Surface energy relative to the bulk and H2, ionisation energy, minimum direct gap and electron affinity in a set of films with (001) faces that contain germanium

For 7 films with (001) faces that contain germanium, the surface energy relative to the bulk and H2, ionisation energy, minimum direct gap and electron affinity were calculated with PBE, using CP2K 2026.2, and are listed in the table.

```
crystal       crystal structure              film  surface energy against bulk and H2 (J/m²)  ionisation energy (eV)  minimum direct gap (eV)  electron affinity (eV)
Ge(001)                 diamond  18.7 Å, H-capped                                      0.624                     4.5                    0.339                     4.2
SiGe2Sn(001)               C2/m  21.3 Å, H-capped                                      0.530                     4.5                    0.428                     4.2
Ge5Sn(001)                 C2/m  10.7 Å, H-capped                                      0.551                     4.6                    0.510                     4.1
SiGeSn(001)                C2/m  10.6 Å, H-capped                                      0.567                     4.7                    0.783                     4.0
SiGeSn2(001)               C2/m   7.5 Å, H-capped                                      0.738                     4.9                    0.880                     4.1
Si3Ge(001)                 C2/m  20.0 Å, H-capped                                      0.448                     4.4                    0.997                     3.6
SiGe7(001)                 C2/m   8.0 Å, H-capped                                      0.352                     4.1                    1.206                     3.1
```

As a rule, the electron affinity is smaller where the minimum direct gap is larger, though the trend is not strict. The trend does not hold for SiGeSn2(001) and SiGeSn(001). Although SiGeSn2(001) has a larger minimum direct gap (0.880 eV versus 0.783 eV), its electron affinity is larger, at 4.1 eV compared with 4.0 eV.